Crystals of space group I-4m2, with calculated minimum optical phonon frequency and effective electron mass

The minimum optical phonon frequency and effective electron mass listed here for 7 crystals of space group I-4m2 are calculated values. We obtained them with r2SCAN in the unnamed code. The mean atomic mass in the table is not a result of the calculations. It follows directly from the formula.

| crystal | min. optical phonon at Γ (cm⁻¹) | mean atomic mass (u) | electron mass (mₑ) |
|---|---|---|---|
| AlGa2In2Sb5 | 38.56 | 100 | 0.03 |
| AlGa2In2As5 | 49.45 | 77 | 0.05 |
| AlGa2In2N5 | 91.21 | 47 | 0.14 |
| AlGa2In2P5 | 61.12 | 55 | 0.21 |
| Y2ScInN4 | 55.10 | 49 | 0.35 |
| ZrGeO4 | 155.32 | 38 | 0.59 |
| Ti2SiGeO8 | 134.33 | 27 | 3.62 |

ZrGeO4 has the highest minimum optical phonon frequency in the table, at 155.32 cm⁻¹. The lowest minimum optical phonon frequency belongs to AlGa2In2Sb5, at 38.56 cm⁻¹. The mean atomic mass and the minimum optical phonon frequency mostly move in opposite directions: a higher mean atomic mass usually comes with a lower minimum optical phonon frequency. AlGa2In2P5 and Y2ScInN4 are an example where the tendency fails: the mean atomic mass of AlGa2In2P5 is higher (55 u against 49 u), and still its minimum optical phonon frequency, 61.12 cm⁻¹, is higher than the 55.10 cm⁻¹ found for Y2ScInN4.